The table below lists the lattice parameter a, band gap and formation energy of 11 crystals of space group P3m1 that contain phosphorus, all calculated with optB88-vdW in SIESTA.

```
crystal,a (Å),band gap (eV),formation energy (eV/atom)
AlGaIn4P6,4.120,0.5,-0.31
AlIn2AsP2,4.176,0.4,-0.35
Al2GaAsP2,3.973,1.4,-0.60
AlGa2AsP2,3.977,1.1,-0.49
In2AsP,4.304,0.0,-0.22
In4SbAs2P,4.420,0.0,-0.17
GaInP2,4.065,0.3,-0.27
In2SbP,4.458,0.0,-0.10
AlGaInP3,4.011,0.8,-0.42
Mn2PBr,3.893,0.0,-0.26
In4SbP3,4.345,0.0,-0.15
```

- On the whole, the formation energy is lower where the band gap is larger, although this is a tendency and not a strict rule.
- One exception: AlGaIn4P6 has a larger band gap than AlIn2AsP2 (0.5 eV against 0.4 eV), while its formation energy is higher (-0.31 eV/atom against -0.35 eV/atom).
- The mean band gap is 0.8 eV for the 5 crystals that contain aluminium and 0.0 eV for all the others.